The table below lists the maximum shift of a host atom, gap between filled and empty levels and outward shift of the neighbours of 14 point defects in crystals that contain germanium, and every value in it was calculated with PBE in VASP.

| crystal | crystal structure | defect | max. shift of a host atom (Å) | gap between filled and empty levels (eV) | mean outward shift of neighbours (Å) |
|---|---|---|---|---|---|
| SiGe | Pmc2_1 | Si vacancy (next to 2 Ge and 2 Si), cell of 23 atoms | 1.80 | 0.0 | -0.5 |
| SiGe2Sn | P3m1 | Ge vacancy (site 6 of 6), cell of 35 atoms | 0.46 | 0.0 | -0.4 |
| Si5Ge7N16 | P1 | N vacancy (site 15 of 16), cell of 27 atoms | 0.24 | 0.0 | -0.1 |
| Si3Ge | R3m | Si vacancy (next to 4 Si), +1.5% biaxial strain in the (0001) plane, cell of 27 atoms | 2.24 | 0.0 | -0.6 |
| Si3Ge3Sn2 | Pm | Ge vacancy (next to 2 Ge and 2 Si), cell of 31 atoms | 2.23 | 0.0 | -0.6 |
| Ge7Sn | P3m1 | Ge vacancy (site 5 of 7), cell of 31 atoms | 0.29 | 0.0 | -0.2 |
| Si3Ge3N8 | Pm | N vacancy (site 2 of 8), cell of 27 atoms | 0.45 | 0.0 | -0.1 |
| GeSb2Te2S2 | – | Te-on-S antisite (3-fold site), sheet, cell of 28 atoms | 0.42 | 0.1 | 0.1 |
| Ge3Sn3N8 | P-6 | Ge-on-Sn antisite, cell of 28 atoms | 0.25 | 0.6 | -0.2 |
| GeSe2 | I-42d | Ge-on-Se antisite, cell of 24 atoms | 0.69 | 1.1 | -0.2 |
| SiGeSn2O8 | Cmmm | O vacancy (next to 1 Si), cell of 23 atoms | 0.22 | 1.3 | 0.2 |
| ZrHfGe2O8 | I-4 | O vacancy (site 1 of 2), cell of 23 atoms | 0.32 | 2.6 | -0.3 |
| Mg2SiGeO6 | R3 | O vacancy (site 1 of 2), cell of 39 atoms | 0.24 | 2.8 | 0.0 |
| Si2GeN4 | P2_1/m | Ge-on-Si antisite (site 2 of 2), cell of 28 atoms | 0.09 | 3.4 | 0.1 |

There is a clear inverse trend between the outward shift of the neighbours and the maximum shift of a host atom. On the whole, the crystals with a larger outward shift of the neighbours show a smaller maximum shift of a host atom. Not every pair follows the trend, however. The Te-on-S antisite in GeSb2Te2S2 has a larger outward shift of the neighbours than the N vacancy in Si5Ge7N16, with 0.1 Å compared with -0.1 Å, but its maximum shift of a host atom of 0.42 Å is larger than the 0.24 Å of the N vacancy in Si5Ge7N16.